Computed maximum gap near the Fermi level and maximum atomic spin moment for a set of point defects in crystals that contain oxygen

Using SIESTA 5.4.2 at the AM05 level, we calculated the maximum gap near the Fermi level and maximum atomic spin moment of 9 point defects in crystals that contain oxygen. The results are tabulated below. All structures were first relaxed with PBEsol and then used unchanged in the calculations.

```
crystal    crystal structure                                      defect  max. gap near the Fermi level (eV)  max. spin moment of an atom (μB)
SiO2                    C2/c                                     4.17% N                                 4.3                              0.70
CaFeSi2O6               C2/c                                     8.33% N                                 0.5                              3.83
LaYTa2O8                  C2  Ta vacancy (site 1 of 2), cell of 23 atoms                                 3.2                              1.09
FeH2SO5                 C2/c            H interstitial, cell of 37 atoms                                 1.1                              3.43
SrAs2O6                P-31m                  Si-doped, cell of 27 atoms                                 3.5                              0.13
NaLiNb2O6                 R3         Nb-on-Na antisite, cell of 40 atoms                                 2.3                              0.00
BaTiO3                   R3m                  Fe-doped, cell of 35 atoms                                 1.0                              3.12
YNbSi2O8                 I-4                   N-doped, cell of 24 atoms                                 1.4                              0.60
Li2TaNbO6                 R3  Li vacancy (site 1 of 2), cell of 39 atoms                                 4.0                              0.07
```

Sorting the table by maximum gap near the Fermi level shows the maximum atomic spin moment generally decreasing, with some exceptions. For SiO2 with 4.17% N and the Nb-on-Na antisite in NaLiNb2O6 the pattern is reversed: SiO2 with 4.17% N has the larger maximum gap near the Fermi level (4.3 eV vs 2.3 eV) but the larger maximum atomic spin moment (0.70 μB vs 0.00 μB). The maximum gap near the Fermi level ranges from 0.5 eV for CaFeSi2O6 with 8.33% N to 4.3 eV for SiO2 with 4.17% N.